Values of maximum zone-centre phonon frequency without LO shift and formation energy for 7 crystals of space group Pmma that contain molybdenum are given below. They were computed with VASP using PBEsol.

| crystal | max. phonon at Γ, no LO shift (cm⁻¹) | formation energy (eV/atom) |
|---|---|---|
| AgMo | 206.69 | 0.4799 |
| RuMo | 215.48 | 0.0547 |
| CoMo | 263.57 | -0.0100 |
| NiMo | 257.54 | -0.0388 |
| IrMo | 227.18 | -0.3526 |
| PtMo | 227.83 | -0.3610 |
| IrMoO5 | 845.07 | -1.3963 |

Among the crystals listed, formation energy is highest for AgMo and lowest for IrMoO5, with 0.4799 eV/atom and -1.3963 eV/atom respectively. Crystals with a higher maximum zone-centre phonon frequency without LO shift tend to have a lower formation energy. The tendency does not hold for CoMo compared with IrMo. Although CoMo has the higher maximum zone-centre phonon frequency without LO shift (263.57 cm⁻¹, against 227.18 cm⁻¹ for IrMo), its formation energy of -0.0100 eV/atom is higher than the -0.3526 eV/atom of IrMo.